Calculated maximum gap near the Fermi level and maximum shift of a host atom of oxygen interstitials in crystals that contain oxygen

The table lists maximum gap near the Fermi level and maximum shift of a host atom for 13 oxygen interstitials in crystals that contain oxygen, calculated with r2SCAN in the unnamed plane-wave code.

```
crystal,crystal structure,defect,max. gap near the Fermi level (eV),max. shift of a host atom (Å)
ZrHfGe2O8,I-4,"O interstitial, cell of 25 atoms",4.59,0.9
LiAlO2,P4_12_12,"O interstitial, cell of 33 atoms",4.62,0.9
MgZn3Cd2O6,Cm,"O interstitial, cell of 37 atoms",1.13,0.8
ZrHfO4,I-4m2,"O interstitial, cell of 31 atoms",4.83,0.7
MgSb2O6,P4_2/mnm,"O interstitial, cell of 37 atoms",2.20,0.7
CuPbAsO4,P-1,"O interstitial, cell of 29 atoms",1.22,0.7
ThHfSi2O8,I-4m2,"O interstitial, cell of 37 atoms",4.86,0.7
MnNiO3,R-3,"O interstitial, cell of 41 atoms",1.53,0.7
Ba2CoO4,Pnma,"O interstitial, cell of 29 atoms",0.87,0.7
Zn3CdSn2O8,Pm,"O interstitial, cell of 29 atoms",1.34,0.7
ZnBe5O6,Cm,"O interstitial, cell of 37 atoms",5.15,0.7
LiLa2FeO6,R-3,"O interstitial, cell of 41 atoms",1.10,0.5
Sr3GeO5,P-43m,"O interstitial, cell of 37 atoms",3.03,0.1
```

No clear trend links maximum gap near the Fermi level to maximum shift of a host atom in this table. Of all entries, the O interstitial in Ba2CoO4 shows the smallest maximum gap near the Fermi level, 0.87 eV, and the O interstitial in ZnBe5O6 the largest maximum gap near the Fermi level, 5.15 eV.